# Surface energy and band gap for a set of films that contain strontium

The table below lists the surface energy and band gap of 12 films that contain strontium, all calculated with PBEsol in Quantum ESPRESSO 7.5.

| crystal | crystal structure | film | surface energy (J/m²) | band gap (eV) |
|---|---|---|---|---|
| SrCu2N2(110) | P2/m | 12.5 Å | 0.017 | 0.0 |
| Sr2N(11-20) | R-3m | 3.8 Å | 0.452 | 0.0 |
| BaSrCa8(110) | P4/m | 18.6 Å | 0.573 | 0.0 |
| Sr2CuO4(001) | I4/mmm | 12.2 Å | 0.575 | 0.0 |
| SrLa(11-20) | WC type | 9.6 Å | 0.603 | 0.0 |
| BaSrCuO3(010) | Imm2 | 4.0 Å | 0.802 | 0.0 |
| Sr4Sb2O(100) | I4/mmm | 12.3 Å | 0.820 | 0.0 |
| SrAuSi3(100) | I4mm | 8.8 Å | 0.850 | 0.0 |
| Sr4Se3S(10-10) | R-3m | 6.3 Å | 0.945 | 1.1 |
| SrSi2(001) | P4_332 | 6.5 Å | 0.946 | 0.0 |
| Sr2ScVO6(100) | I4/m | 8.3 Å | 0.975 | 1.6 |
| SrAlGeH(11-20) | P3m1 | 8.5 Å | 0.979 | 0.5 |

On the whole, a larger band gap goes with a higher surface energy in this table. Against this trend, Sr4Se3S(10-10) has a larger band gap than SrSi2(001) (1.1 eV and 0.0 eV), but a surface energy that is lower, 0.945 J/m² as opposed to 0.946 J/m². Taken on their own, the 3 crystals that contain copper give a mean surface energy of 0.465 J/m², against 0.794 J/m² for the rest.